Crystals that contain yttrium: volume per atom and band gap

For 7 crystals that contain yttrium, the volume per atom and band gap were calculated with LDA using VASP, and the results are collected in the table below.

| crystal | structure | volume per atom (Å³) | band gap (eV) |
|---|---|---|---|
| YScPt2Bi2 | P-4m2 | 22.9 | 0.00 |
| Y3ScPt4Bi4 | P-43m | 23.5 | 0.00 |
| YSc3Pt4Bi4 | P-43m | 22.4 | 0.00 |
| YInCu4 | F-43m | 14.6 | 0.00 |
| ThY3N4 | Pm-3m | 14.8 | 0.00 |
| YSc2InN4 | Pmmm | 12.1 | 0.50 |
| La2YScO6 | Cm | 13.6 | 3.43 |

At the top of the range for volume per atom is Y3ScPt4Bi4, with 23.5 Å³. At the bottom is YSc2InN4, with 12.1 Å³. The volume per atom and the band gap broadly move in opposite directions. A crystal with a larger volume per atom will usually have a smaller band gap, though not always. The trend does not hold everywhere. Compare La2YScO6 and YSc2InN4, with a volume per atom of 13.6 Å³ and 12.1 Å³ respectively. Although La2YScO6 has the larger volume per atom, its band gap of 3.43 eV is larger than the 0.50 eV found for YSc2InN4. Averaged over the 3 crystals that contain bismuth, the volume per atom is 22.9 Å³. The remaining crystals average 13.8 Å³.